**Lattice parameter a, Debye temperature and minimum optical phonon frequency of crystals of space group F-43m that contain tungsten**

For 8 crystals of space group F-43m that contain tungsten, the lattice parameter a, Debye temperature and minimum optical phonon frequency listed here come from calculations with SevenNet-0, carried out in SevenNet.

```
crystal  a (Å)  elastic Debye temperature (K)  min. optical phonon at Γ (cm⁻¹)
TiNiWMo  6.163                         285.51                            131.6
TaCoW2   6.256                         214.64                             90.5
TaW2Mo   6.420                         212.97                             80.2
TiTaW2   6.429                         190.33                             81.6
TaNbW2   6.487                         212.56                             87.5
NbCo4W   6.689                         338.32                             68.2
TaNbW4   7.489                         241.79                             35.2
BeWO4    7.921                         330.88                            -36.6
```

The minimum optical phonon frequency spans a range from -36.6 cm⁻¹ for BeWO4 up to 131.6 cm⁻¹ for TiNiWMo. Broadly speaking, a higher minimum optical phonon frequency goes hand in hand with a smaller lattice parameter a in this table. Not every crystal follows suit. Although TaNbW2 exceeds TaW2Mo in minimum optical phonon frequency, with 87.5 cm⁻¹ against 80.2 cm⁻¹, its lattice parameter a of 6.487 Å is larger than that of TaW2Mo, which is 6.420 Å.

Any negative value among the phonon frequencies in the table should be read as an imaginary frequency. Such a frequency signals that the structure cannot remain stable in the form shown.